Films with (110) faces that contain indium: density of states near the Fermi level and work function

We run PBEsol calculations in Quantum ESPRESSO on 15 films with (110) faces that contain indium and collect their density of states near the Fermi level and work function in the table below.

| crystal | crystal structure | film | DOS within 0.2 eV of the Fermi level (states/eV per atom) | work function (eV) |
|---|---|---|---|---|
| MgZrInRu(110) | P4mm | 6.9 Å | 0.787 | 4.2 |
| ScInCu2(110) | Heusler | 4.5 Å | 0.653 | 4.0 |
| In(110) | – | 13 Å, In at the surface | 0.567 | 3.9 |
| InPd(110) | CsCl type | 6.9 Å | 0.510 | 4.5 |
| LiIn4Au(110) | – | 9 Å, Li at the surface | 0.496 | 3.7 |
| Zn2InCdPt4(110) | – | 8 Å, In at the surface | 0.489 | 4.7 |
| In4AuPt(110) | – | 9 Å, Pt at the surface | 0.459 | 4.3 |
| In4CdAu(110) | – | 9 Å, Cd at the surface | 0.444 | 4.1 |
| In2Au(110) | – | 9 Å, Au at the surface | 0.392 | 4.3 |
| AlInCu(110) | Fmmm | 6.6 Å | 0.371 | 4.3 |
| In3Ag2(110) | – | 13 Å, Ag at the surface | 0.362 | 4.3 |
| InP(110) | – | 8 Å, In at the surface | 0.342 | 4.8 |
| GaInSe2(110) | P4/mmm | 5.7 Å | 0.337 | 4.5 |
| InAu(110) | – | 10 Å, Au at the surface | 0.332 | 4.7 |
| Al2In3N5(110) | – | 8 Å, Al at the surface | 0.239 | 5.1 |

When the density of states near the Fermi level goes up, the work function mostly goes down. Not every pair follows it. Zn2InCdPt4(110) has a density of states near the Fermi level of 0.489 states/eV per atom and In3Ag2(110) one of 0.362 states/eV per atom, but the work function of Zn2InCdPt4(110) is 4.7 eV, which is larger than the 4.3 eV of In3Ag2(110). The same thing happens with MgZrInRu(110) and LiIn4Au(110). Going from LiIn4Au(110) to MgZrInRu(110), the density of states near the Fermi level rises from 0.496 states/eV per atom to 0.787 states/eV per atom, and still the work function of MgZrInRu(110), at 4.2 eV, is larger than the 3.7 eV of LiIn4Au(110). MgZrInRu(110) has the highest density of states near the Fermi level in the table, 0.787 states/eV per atom, and Al2In3N5(110) has the lowest, 0.239 states/eV per atom.